For 8 films that contain oxygen, the table gives the band gap and electron affinity as calculated with PBE0 in the unnamed code. The structures entering these calculations are those obtained earlier by relaxation with r2SCAN.

| crystal | crystal structure | film | band gap (eV) | electron affinity (eV) |
|---|---|---|---|---|
| CdSnO3(11-20) | R-3 | 5.5 Å | 3.467 | 4.46 |
| Sr2GaSbO6(100) | I4/m | 11.0 Å | 3.323 | 4.09 |
| SrBiClO2(100) | Cmcm | 11.4 Å | 3.582 | 3.63 |
| ZrSO(101) | P4/nmm | 9.3 Å | 2.969 | 3.43 |
| NbAlO4(010) | Pbcn | 16.9 Å | 4.942 | 3.33 |
| Zn2SiO4(010) | Pbam | 4.7 Å | 4.071 | 2.32 |
| YPO4(110) | I4_1/amd | 9.7 Å | 7.171 | 1.73 |
| KSbO3(10-11) | R-3 | 18.2 Å | 5.039 | 1.26 |

The largest electron affinity in the table belongs to CdSnO3(11-20), the smallest electron affinity to KSbO3(10-11). In most cases, where the band gap is larger, the electron affinity is smaller. CdSnO3(11-20) and ZrSO(101) depart from this pattern. The band gap is larger for CdSnO3(11-20) (3.467 eV) than for ZrSO(101) (2.969 eV), yet the electron affinity of CdSnO3(11-20), at 4.46 eV, is larger than the 3.43 eV found for ZrSO(101).